Calculated change in volume per atom and density of states near the Fermi level of lead-doped crystals that contain oxygen

The table lists the change in volume per atom and density of states near the Fermi level of 8 lead-doped crystals that contain oxygen, calculated with r2SCAN in VASP 6.6.1.

| crystal | crystal structure | defect | change in volume (%) | DOS within 0.4 eV of the Fermi level (states/eV per atom) |
|---|---|---|---|---|
| RuBiO3 | R3c | Pb-doped, cell of 30 atoms | 1.2 | 0.65 |
| Sc6In2O | Fm-3m | Pb-doped, cell of 36 atoms | 0.2 | 1.06 |
| Na3InO2 | Pmmm | Pb-doped, cell of 24 atoms | 0.8 | 0.22 |
| GaCuSn2O6 | R3 | Pb-doped, cell of 40 atoms | 4.0 | 0.59 |
| Ag2O | CdI2 type | Pb-doped, cell of 27 atoms | 2.6 | 0.44 |
| NaPd3O4 | Pm-3n | Pb-doped, cell of 32 atoms | 3.4 | 0.32 |
| InSnO4 | I-4m2 | Pb-doped, cell of 30 atoms | 1.6 | 1.05 |
| La2BiO2 | I4/mmm | Pb-doped, cell of 25 atoms | 0.7 | 0.20 |

Of all crystals in the table, Pb-doped Sc6In2O has the highest density of states near the Fermi level, at 1.06 states/eV per atom. Pb-doped La2BiO2 has the lowest, at 0.20 states/eV per atom. A clear trend of the density of states near the Fermi level with the change in volume per atom is not found for these crystals. Averaged over the 3 crystals that contain indium, the density of states near the Fermi level is 0.78 states/eV per atom, compared with 0.44 states/eV per atom for the remaining crystals.